**Calculated values: ionisation energy and band gap of films with (010) faces**

This table gives calculated ionisation energy and band gap for 19 films with (010) faces. The calculations used r2SCAN and were run in GPAW.

| crystal | crystal structure | film | ionisation energy (eV) | band gap (eV) |
|---|---|---|---|---|
| ZrHfO4(010) | Pmmn | 3.6 Å | 6.4 | 4.2 |
| YNbO4(010) | Imm2 | 9.9 Å | 7.0 | 3.9 |
| BiSI(010) | Pnma | 4.2 Å | 6.7 | 2.6 |
| MgZn2Se3(010) | Imm2 | 12.2 Å | 6.3 | 2.6 |
| SiGe(010) | Cm | 3.9 Å, H-capped | 5.1 | 2.3 |
| LiInSe2(010) | Pna2_1 | 12.6 Å | 6.3 | 2.3 |
| Al2Se3(010) | Cc | 10.0 Å | 6.2 | 2.3 |
| ZnBeHgTe3(010) | Cm | 4.3 Å | 5.6 | 2.2 |
| TlBS3(010) | P2_1/c | 11.8 Å | 5.0 | 2.2 |
| CuAgS(010) | Pnma | 7.9 Å | 5.6 | 1.8 |
| ZnCdSe2(010) | Pmc2_1 | 14.4 Å | 5.8 | 1.7 |
| Pb5Se2S3(010) | Immm | 12.2 Å | 4.6 | 1.5 |
| Ta2O5(010) | Cmmm | 13.1 Å | 5.9 | 1.4 |
| In3SbP2(010) | Imm2 | 12.9 Å | 4.8 | 0.8 |
| HgP4(010) | P2_1/c | 15.6 Å | 5.1 | 0.7 |
| PbTe(010) | NiAs type | 15.5 Å | 4.8 | 0.7 |
| IrAs2(010) | P2_1/c | 6.1 Å | 5.1 | 0.6 |
| B3SbAs2(010) | Imm2 | 20.9 Å | 4.8 | 0.2 |
| TaNbAsP(010) | Imm2 | 3.4 Å | 5.0 | 0.2 |

In most cases, a crystal with a larger band gap than another also has the higher ionisation energy of the two. Against this tendency, the ionisation energy of SiGe(010) is lower than that of Ta2O5(010), 5.1 eV as opposed to 5.9 eV, even though SiGe(010) has the larger band gap of the two (2.3 eV as opposed to 1.4 eV). Of the crystals listed, YNbO4(010) has the highest ionisation energy, at 7.0 eV, and Pb5Se2S3(010) has the lowest, at 4.6 eV.